Band gap, lattice parameter a and effective electron mass calculated for crystals of space group P4/mmm that contain fluorine

I calculated the band gap, lattice parameter a and effective electron mass of 9 crystals of space group P4/mmm that contain fluorine with r2SCAN+D3(BJ), using VASP 6.6.1, and collected the results in the following table.

```
crystal,band gap (eV),a (Å),electron mass (mₑ)
Li2MgZnF6,4.115,3.896,0.6
Li2MgCdF6,2.872,4.147,0.6
Li2MgHgF6,0.585,4.215,0.5
K2CdCl2F2,4.108,4.450,0.5
Na2CdCl2F2,3.789,4.306,0.5
Rb2CdCl2F2,4.082,4.557,0.5
Cs2CdCl2F2,4.072,4.733,0.5
Na4SrTe2F2,0.899,4.557,0.4
K2CdI2F2,3.087,4.640,0.4
```

Crystals with a larger lattice parameter a tended to have a smaller effective electron mass. The trend was broken by Cs2CdCl2F2 and Na4SrTe2F2: although the lattice parameter a of Cs2CdCl2F2 (4.733 Å) was larger than that of Na4SrTe2F2 (4.557 Å), its effective electron mass (0.5 mₑ) was larger than that of Na4SrTe2F2 (0.4 mₑ). For the 3 crystals that contain magnesium, the mean lattice parameter a came to 4.086 Å, compared with 4.540 Å for all the others. The lattice parameter a ranged from 3.896 Å for Li2MgZnF6 to 4.733 Å for Cs2CdCl2F2. Going down the group in the series Na2CdCl2F2 4.306 Å, K2CdCl2F2 4.450 Å, Rb2CdCl2F2 4.557 Å, Cs2CdCl2F2 4.733 Å, the lattice parameter a rose each time.